# Table of change in volume per atom and maximum gap near the Fermi level: point defects in crystals that contain silicon

Below are the change in volume per atom and maximum gap near the Fermi level of 9 point defects in crystals that contain silicon, as calculated using PBE in VASP.

```
crystal   crystal structure                                             defect  change in volume (%)  max. gap near the Fermi level (eV)
CaSiSnO5               C2/c                         Ge-doped, cell of 32 atoms                 −2.99                                 3.2
SiGeO4                 Pnc2                         Ga-doped, cell of 24 atoms                  1.35                                 3.0
Si3GeO8                  C2                         Ag-doped, cell of 24 atoms                  0.63                                 2.4
SnSiO4             I4_1/amd                                             25% Ta                  1.38                                 2.0
TiSiC2               P6_3mc                                           12.5% Bi                  2.51                                 1.1
SiGe5N8                  Pm                                            12.5% O                  3.64                                 1.0
TiPtSi                I-4m2  12.5% Ta, −0.8% biaxial strain in the (001) plane                  0.58                                 0.9
SiGe            zinc blende                          B-doped, cell of 32 atoms                 −2.71                                 0.6
Si3Sn                   R3m                         Al-doped, cell of 28 atoms                  0.59                                 0.2
```

The change in volume per atom shows no clear dependence on the maximum gap near the Fermi level in these results.